Entropy at 298 K and lattice parameter a of crystals of the CsCl type that contain mercury

The entropy at 298 K and lattice parameter a given below were computed for 9 crystals of the CsCl type that contain mercury at the PBEsol level, with VASP used for all runs.

\begin{tabular}{lrr}
\hline
crystal & entropy at 298 K (J/(K·mol of atoms)) & a (Å) \\
\hline
BaHg & 60 & 4.088 \\
LaHg & 57 & 3.842 \\
SrHg & 54 & 3.924 \\
TlHg & 68 & 3.751 \\
MgHg & 45 & 3.437 \\
LiHg & 40 & 3.263 \\
CaHg & 48 & 3.721 \\
YHg & 51 & 3.666 \\
LuHg & 53 & 3.593 \\
\hline
\end{tabular}

In terms of entropy at 298 K, TlHg comes out on top with 68 J/(K·mol of atoms), and LiHg at the bottom with 40 J/(K·mol of atoms). Entropy at 298 K and lattice parameter a follow each other loosely: the crystals with a higher entropy at 298 K are mostly those with a larger lattice parameter a. A counterexample is given by TlHg and SrHg. Although TlHg has the higher entropy at 298 K (68 J/(K·mol of atoms) against 54 J/(K·mol of atoms)), a smaller lattice parameter a is obtained for it (3.751 Å against 3.924 Å). A steady increase in entropy at 298 K is seen when one element is replaced by the next one down its group: MgHg 45 J/(K·mol of atoms), CaHg 48 J/(K·mol of atoms), SrHg 54 J/(K·mol of atoms), BaHg 60 J/(K·mol of atoms).